The table below lists the density and volume per atom of 9 crystals of space group P3m1 that contain arsenic, calculated with SevenNet-0 in SevenNet. Unlike the other columns, the mean atomic mass is derived from the formula alone and not from the calculations.

| crystal | density (g/cm³) | volume per atom (Å³) | mean atomic mass (u) |
|---|---|---|---|
| In6Sb2As3P | 6.57 | 25.0 | 99 |
| Ga2InSb2As | 5.30 | 29.9 | 95 |
| In2AsP | 5.00 | 27.8 | 84 |
| Al3Ga5Sb3As2N3 | 4.98 | 20.6 | 62 |
| Ga2AsP | 4.58 | 22.2 | 61 |
| AlGaAsN | 4.49 | 17.2 | 46 |
| Li3LaAsP | 3.91 | 18.8 | 44 |
| Al2AsP | 3.00 | 22.2 | 40 |
| Al2Ga2AsN3 | 4.80 | 13.4 | 39 |

The largest volume per atom in the table belongs to Ga2InSb2As (29.9 Å³), whereas the smallest volume per atom is found for Al2Ga2AsN3 (13.4 Å³). Crystals with a larger volume per atom tend to have a higher mean atomic mass as well, although the relation is not strict. A counterexample is provided by Al2AsP and AlGaAsN. The former has the larger volume per atom, 22.2 Å³ as opposed to 17.2 Å³, but the lower mean atomic mass, 40 u as opposed to 46 u. Averaged over the 3 crystals that contain indium, the volume per atom is 27.6 Å³. The average for the other crystals is 19.1 Å³.

Whether all of these crystals can actually be made is not addressed by calculations of this kind. Several exist only on paper.